Results for crystals of three elements: effective electron mass and volume per atom

This table holds calculated effective electron mass and volume per atom for 12 crystals of three elements. The calculations used BLYP and were run in SIESTA 5.4.2. Mean atomic masses are given from the formula and are not calculation results.

```
crystal  structure  mean atomic mass (u)  electron mass (mₑ)  volume per atom (Å³)
Sc2C3N6       C2/m                 19.09               0.884                 11.59
LiTaO3      P4/mbm                 47.18               0.453                 11.88
Cs2IF       P4/mbm                102.93               0.353                 43.04
Mg2SeS        P3m1                 39.91               0.231                 26.15
Sc2BN3      P6_3mc                 23.79               0.340                 12.43
B3PN2         Imm2                 15.24               0.366                  8.12
Y2C3N6        C2/m                 27.08               0.797                 13.51
K3ScCl6      Fm-3m                 37.50               2.946                 32.70
Al2BN3      P6_3mc                 17.80               0.368                  9.44
MgZrN2        P3m1                 35.89               0.902                 13.38
LiMgP       P4/nmm                 20.74               0.481                 19.85
V2CdO6        C2/m                 34.48               3.522                 15.14
```

Of all crystals listed, V2CdO6 has the largest effective electron mass (3.522 mₑ) and Mg2SeS the smallest (0.231 mₑ). For these crystals, the volume per atom and the effective electron mass appear unrelated.